Below are calculated values of the band gap and net spin moment per atom for 9 sheets that contain oxygen, obtained with PBE in CP2K.

```
crystal    band gap (eV)  net moment per atom (μB)
AlFeCl2O2           0.00                     0.824
TiMnBr2O2           0.00                     0.828
VIBrO               0.61                     0.250
VO2                 0.00                     0.229
ScFeCl2O2           0.20                     0.830
InFeCl2O2           0.24                     0.831
CrPO4               1.88                     0.500
CrClO               0.85                     1.000
TiNiBr2O2           0.24                     0.335
```

Across this set, knowing the band gap of a crystal says little about its net spin moment per atom.